### The gap between filled and empty levels, maximum shift of a host atom and outward shift of the neighbours of point defects in crystals that contain silicon

Listed below are the gap between filled and empty levels, maximum shift of a host atom and outward shift of the neighbours of 11 point defects in crystals that contain silicon, as calculated in VASP with PBEsol.

```
crystal     crystal structure                                                     defect  gap between filled and empty levels (eV)  max. shift of a host atom (Å)  mean outward shift of neighbours (Å)
SrSiO3       cubic perovskite                                O vacancy, cell of 39 atoms                                       1.3                          0.033                                 0.033
SiC                       R3m                  C vacancy (site 4 of 5), cell of 39 atoms                                       0.1                          0.075                                 0.002
Zr3HfSi4S4               I4mm                 Zr vacancy (site 2 of 2), cell of 23 atoms                                       0.0                          0.102                                -0.016
WMo2Si6                  C222  Si vacancy (next to 2 Mo, 5 Si and 3 W), cell of 35 atoms                                       0.0                          0.183                                -0.059
SiGe5N8                    Pm                 Ge vacancy (site 1 of 5), cell of 27 atoms                                       0.0                          0.216                                 0.010
CoIrSi2                  P2_1                               Ir vacancy, cell of 31 atoms                                       0.0                          0.217                                -0.089
SiO2                     C2/c                  O vacancy (site 3 of 5), cell of 23 atoms                                       4.7                          0.223                                -0.217
Mg4SiGeO8                P3m1                  O vacancy (site 4 of 4), cell of 27 atoms                                       2.8                          0.269                                -0.261
Si3Ge                      Pm                 Si vacancy (site 9 of 9), cell of 23 atoms                                       0.0                          0.439                                -0.148
Si5Ge                      Cm                Si vacancy (site 4 of 10), cell of 35 atoms                                       0.0                          0.471                                -0.305
Si10GeSn                   Cm                Si vacancy (site 1 of 10), cell of 35 atoms                                       0.0                          0.510                                -0.317
```

The outward shift of the neighbours ranges from -0.317 Å for the Si vacancy in Si10GeSn to 0.033 Å for the O vacancy in SrSiO3. A tendency can be observed for the maximum shift of a host atom to be smaller in crystals whose outward shift of the neighbours is larger, though not without exceptions. Compared with the Zr vacancy in Zr3HfSi4S4, the Ge vacancy in SiGe5N8 has the larger outward shift of the neighbours (0.010 Å against -0.016 Å) and nevertheless the larger maximum shift of a host atom (0.216 Å against 0.102 Å), contrary to the tendency.